11 crystals of space group I-42d that contain sulfur listed. Their lattice parameter c and minimum direct gap were calculated with LDA, run in SIESTA 5.4.2.

```json
[
  {"crystal": "Mg2TeS", "c (Å)": 11.90, "minimum direct gap (eV)": 2.523},
  {"crystal": "MgCdS2", "c (Å)": 11.42, "minimum direct gap (eV)": 2.253},
  {"crystal": "InAgS2", "c (Å)": 11.30, "minimum direct gap (eV)": 0.342},
  {"crystal": "AlAuS2", "c (Å)": 10.58, "minimum direct gap (eV)": 1.049},
  {"crystal": "SnS2", "c (Å)": 10.53, "minimum direct gap (eV)": 1.357},
  {"crystal": "GaCuS2", "c (Å)": 10.44, "minimum direct gap (eV)": 1.087},
  {"crystal": "AlAgS2", "c (Å)": 10.38, "minimum direct gap (eV)": 2.025},
  {"crystal": "Al2CS", "c (Å)": 9.62, "minimum direct gap (eV)": 1.529},
  {"crystal": "SiS2", "c (Å)": 8.90, "minimum direct gap (eV)": 2.413},
  {"crystal": "NaAlS2", "c (Å)": 8.59, "minimum direct gap (eV)": 3.579},
  {"crystal": "RbInS2", "c (Å)": 8.29, "minimum direct gap (eV)": 1.782}
]
```

Checked lattice parameter c against minimum direct gap. No clear relation in this set. Lattice parameter c runs from 8.29 Å for RbInS2 up to 11.90 Å for Mg2TeS. MgCdS2 and InAgS2 have nearly the same lattice parameter c (11.42 Å and 11.30 Å). Their minimum direct gaps differ clearly: 2.253 eV and 0.342 eV.